## Computed values of ionisation energy, minimum direct gap, electron affinity and mean nearest-neighbour distance for films with (110) faces

I used Quantum ESPRESSO with PBEsol to calculate the ionisation energy, minimum direct gap, electron affinity and mean nearest-neighbour distance for 16 films with (110) faces. The table gives the values I obtained.

```
crystal         crystal structure                    film  ionisation energy (eV)  minimum direct gap (eV)  electron affinity (eV)  mean nearest-neighbour distance (Å)
ZrSiO4(110)              I4_1/amd                   9.4 Å                   7.838                     4.43                    3.54                                1.719
TiO2(110)                  rutile                   9.8 Å                   7.436                     1.43                    6.00                                1.883
ZnS(110)              zinc blende                   9.5 Å                   6.025                     2.39                    3.64                                2.277
AlP(110)              zinc blende                  11.6 Å                   5.728                     1.61                    4.59                                2.342
ZnSe(110)             zinc blende                  12.0 Å                   5.666                     1.70                    3.97                                2.404
NaI(110)                rock salt                  11.3 Å                   5.558                     3.17                    2.39                                3.129
HgSe(110)             zinc blende                   8.8 Å                   5.263                     0.51                    4.75                                2.588
ZnCdTe2(110)                I-42d                   8.9 Å                   5.245                     1.60                    3.64                                2.645
Rb2ICl(110)                P4/mmm                  11.7 Å                   5.199                     3.70                    1.61                                3.415
InAs(110)                       –  9 Å, As at the surface                   4.911                     0.83                    4.08                                2.620
Al2SbAs(110)                    –  8 Å, Sb at the surface                   4.744                     0.89                    4.31                                2.478
InCuTe2(110)                I-42d                   8.7 Å                   4.728                     0.78                    3.97                                2.584
AlN(110)                rock salt                  22.9 Å                   4.588                     1.28                    3.34                                1.994
Sc3AlInN5(110)               I4mm                   4.4 Å                   3.833                     0.73                    3.10                                2.083
Y2Sc3N5(110)               I4/mmm                   4.7 Å                   3.038                     0.38                    2.66                                2.162
SrO(110)                rock salt                   5.4 Å                   2.882                     1.08                    1.81                                2.477
```

I could not find any clear relation between the ionisation energy and the mean nearest-neighbour distance in this table. I found that ZnCdTe2(110) and Rb2ICl(110) are very close in ionisation energy, with 5.245 eV and 5.199 eV, while the mean nearest-neighbour distance is 2.645 Å for the first and 3.415 Å for the second. Of all the crystals in the table, Rb2ICl(110) has the largest mean nearest-neighbour distance (3.415 Å) and ZrSiO4(110) the smallest (1.719 Å).